# Mean nearest-neighbour distance and minimum direct gap of films with (111) faces

The table below gives calculated values of the mean nearest-neighbour distance and minimum direct gap for 12 films with (111) faces. All calculations used PBEsol as implemented in VASP 6.6.1.

```
crystal        crystal structure                               film  mean nearest-neighbour distance (Å)  minimum direct gap (eV)
Cu2O(111)                  Pn-3m                              4.9 Å                                1.824                      0.8
Li2O(111)           antifluorite                             13.2 Å                                1.983                      3.0
Ge4Cl(111)                     –  13 Å, H-capped, Cl at the surface                                2.334                      0.2
Na2O(111)                      –            13 Å, Na at the surface                                2.396                      1.7
Ge4Br(111)                     –  13 Å, H-capped, Br at the surface                                2.398                      0.2
SrF2(111)               fluorite                              6.6 Å                                2.466                      6.5
Li2Se(111)          antifluorite                             17.2 Å                                2.556                      3.2
Mg2Si(111)                     –            15 Å, Mg at the surface                                2.710                      1.2
Mg2Ge(111)                     –            11 Å, Mg at the surface                                2.718                      0.8
Li2Te(111)          antifluorite                             11.3 Å                                2.755                      3.1
Cs2SeBr6(111)              Fm-3m                             18.5 Å                                2.834                      1.9
Cs2SnI6(111)               Fm-3m                             13.3 Å                                3.113                      0.3
```

The mean nearest-neighbour distance and the minimum direct gap do not appear to be related in any systematic way here. At 3.113 Å, the mean nearest-neighbour distance of Cs2SnI6(111) is the largest in the table. That of Cu2O(111), 1.824 Å, is the smallest.